We calculated the minimum direct gaps of 12 crystals of three elements with HSE06, using VASP. The results are collected in the table. Structural relaxation was done beforehand, with PBEsol. Mind that the mean atomic mass is not calculated here. It is fixed by the chemical formula.

| crystal | structure | mean atomic mass (u) | minimum direct gap (eV) |
|---|---|---|---|
| Al2GaN3 | P3m1 | 28 | 4.33 |
| Hf3GeO8 | P2/m | 61 | 4.21 |
| Zr3SiO8 | Cmmm | 36 | 4.14 |
| ScInO3 | P6_3/mmc | 42 | 3.95 |
| RbScS2 | R-3m | 49 | 3.73 |
| ScBiO3 | P4mm | 60 | 3.58 |
| MgHfO3 | I4/mcm | 50 | 3.58 |
| GaBiO3 | P6_3/mmc | 65 | 2.98 |
| Sc2InN3 | I4/mmm | 41 | 1.63 |
| TaNbN2 | Pc | 75 | 1.31 |
| CdHgS2 | P-4m2 | 94 | 1.28 |
| Cd3Hg2Se5 | I-4m2 | 113 | 0.79 |

The largest minimum direct gap in the table belongs to Al2GaN3, at 4.33 eV. The smallest belongs to Cd3Hg2Se5, at 0.79 eV. In most cases, the crystals with a higher mean atomic mass are those with a smaller minimum direct gap. One exception is Hf3GeO8. Its mean atomic mass is higher than that of Sc2InN3 (61 u against 41 u), and still its minimum direct gap, at 4.21 eV, is larger than that of Sc2InN3, at 1.63 eV. If we separate the 6 crystals that contain oxygen from the rest, their mean minimum direct gap is 3.74 eV, against 2.18 eV for the rest.